Calculated maximum atomic spin moment and band gap for a set of crystals of space group R3

For 12 crystals of space group R3, the maximum atomic spin moment and band gap given below were computed with VASP at the mBJ level. The geometries used here were obtained from an earlier relaxation with PBEsol.

```
crystal     max. spin moment of an atom (μB)  band gap (eV)
Cu2GeSnO6                               0.78           0.00
TiCu2SnO6                               0.81           0.00
AlFeBi2O6                               4.12           2.19
AlFe2SbO6                               4.00           0.48
ScAlFe2O6                               4.04           2.44
LaAlFe2O6                               3.99           2.24
LaScFeBiO6                              4.11           2.34
ScFeBi2O6                               4.12           2.36
HfTiMn2O6                               4.56           2.19
AlFe2BiO6                               4.02           1.90
InNi2SbO6                               1.76           2.11
Ni3TeO6                                 1.79           1.90
```

- Of all entries, HfTiMn2O6 shows the largest maximum atomic spin moment, 4.56 μB, whereas the maximum atomic spin moment of Cu2GeSnO6, 0.78 μB, is the smallest.
- In general, the maximum atomic spin moment is larger where the band gap is larger, although the relation is not strict.
- One departure from the trend concerns ScAlFe2O6 and HfTiMn2O6: the band gap of ScAlFe2O6 is larger (2.44 eV versus 2.19 eV), yet its maximum atomic spin moment (4.04 μB) is smaller than that of HfTiMn2O6 (4.56 μB).
- Likewise, InNi2SbO6 does not follow the trend when compared with AlFe2SbO6: its band gap is larger (2.11 eV against 0.48 eV), whereas its maximum atomic spin moment, at 1.76 μB, is smaller than the 4.00 μB of AlFe2SbO6.
- Crystals that contain iron, 7 in number, show a mean maximum atomic spin moment of 4.06 μB, whereas the others show a mean of 1.94 μB.